We calculated distance to the site's neighbours and maximum gap near the Fermi level for 21 gallium-doped crystals. The runs used PBE in VASP 6.6.1. Results are in the table.

```
crystal      crystal structure                      defect  mean distance to neighbours (Å)  max. gap near the Fermi level (eV)
Si3GeO8                     C2  Ga-doped, cell of 24 atoms                           1.8317                                4.31
Si2GeN4                     Cc  Ga-doped, cell of 28 atoms                           1.9073                                3.29
HfTiGe2O8                I-4m2  Ga-doped, cell of 24 atoms                           1.8581                                2.81
BaSrZrTiO6               F-43m  Ga-doped, cell of 40 atoms                           2.0637                                2.49
ScAlIn2O6                   R3  Ga-doped, cell of 40 atoms                           2.0330                                2.39
ScIn3O6                     R3  Ga-doped, cell of 30 atoms                           2.0785                                2.06
Li4GeS3O                Cmc2_1  Ga-doped, cell of 36 atoms                           1.8892                                1.85
Mg3Zn2O5                  R-3m  Ga-doped, cell of 40 atoms                           2.0918                                1.74
HfSn3O8                   P2/m  Ga-doped, cell of 24 atoms                           2.0281                                1.62
MgZn2CdS4                  R3m  Ga-doped, cell of 32 atoms                           2.4755                                1.25
Zn6SeS5                   P3m1  Ga-doped, cell of 36 atoms                           2.5006                                1.12
MgGeP2                   I-42d  Ga-doped, cell of 32 atoms                           2.4292                                1.00
HfTiSi2C4                 P3m1  Ga-doped, cell of 32 atoms                           2.0876                                0.95
ZnCd2S3                   P3m1  Ga-doped, cell of 24 atoms                           2.4844                                0.82
HfMnO3                     R3c  Ga-doped, cell of 40 atoms                           2.3030                                0.81
Mg2ZnCd3Te6               C222  Ga-doped, cell of 24 atoms                           2.8273                                0.72
Pb5Te4Se                  Fmmm  Ga-doped, cell of 30 atoms                           3.1887                                0.60
Si7Ge                      R3m  Ga-doped, cell of 32 atoms                           2.4035                                0.40
Zn3HgSeS3                 P3m1  Ga-doped, cell of 32 atoms                           2.4920                                0.39
Si                    P6_3/mmc  Ga-doped, cell of 36 atoms                           2.4040                                0.37
Si7Ge3                     R3m  Ga-doped, cell of 30 atoms                           2.4332                                0.30
```

Crystals with a larger maximum gap near the Fermi level mostly have a smaller distance to the site's neighbours. An exception: Ga-doped Zn6SeS5 has a larger maximum gap near the Fermi level than Ga-doped Si7Ge (1.12 eV, 0.40 eV), but a larger distance to the site's neighbours (2.5006 Å, 2.4035 Å). Grouped by whether they contain selenium: mean distance to the site's neighbours is 2.7271 Å for the 3 that do and 2.2016 Å for those that do not.